Calculated effective electron mass and minimum direct gap of 13 crystals that contain oxygen are given below. Method: AM05. Program: VASP. Structures: relaxed with r2SCAN prior to these calculations. The column of mean atomic mass follows directly from each formula. Some of these crystals exist only on paper. The calculations do not show whether each can be made.

| crystal | structure | mean atomic mass (u) | electron mass (mₑ) | minimum direct gap (eV) |
|---|---|---|---|---|
| SrTiAl2O6 | I-42m | 29 | 1.33 | 1.624 |
| SrZrAl2O6 | I-42m | 33 | 1.26 | 2.808 |
| CaMoO4 | I4_1/a | 33 | 2.59 | 3.379 |
| SrAl2SnO6 | I-42m | 36 | 0.32 | 0.953 |
| ZnMoO4 | I4_1/a | 38 | 1.01 | 1.864 |
| Sc2TaNbO8 | P2 | 41 | 1.95 | 3.637 |
| Na2TaNbO6 | R3 | 42 | 0.72 | 2.769 |
| AlCdNO | Pmc2_1 | 42 | 0.22 | 1.565 |
| CaWO4 | I4_1/a | 48 | 3.21 | 4.044 |
| BaCaSn2O6 | P4/mmm | 51 | 0.19 | 1.986 |
| ZrTi2Pb3O9 | Cmmm | 64 | 0.69 | 2.088 |
| Zr2TiPb3O9 | Amm2 | 66 | 1.78 | 2.862 |
| ZrSnPb2O6 | P4mm | 72 | 0.37 | 2.626 |

As a tendency, effective electron mass is larger in crystals whose minimum direct gap is larger. ZrSnPb2O6 and SrTiAl2O6 depart from this. The minimum direct gap of ZrSnPb2O6 is larger (2.626 eV against 1.624 eV), but its effective electron mass is smaller (0.37 mₑ against 1.33 mₑ). The effective electron mass of CaWO4, 3.21 mₑ, is the largest in the table. That of BaCaSn2O6, 0.19 mₑ, is the smallest. The mean effective electron mass is 0.29 mₑ among the 3 crystals that contain tin and 1.48 mₑ among the others.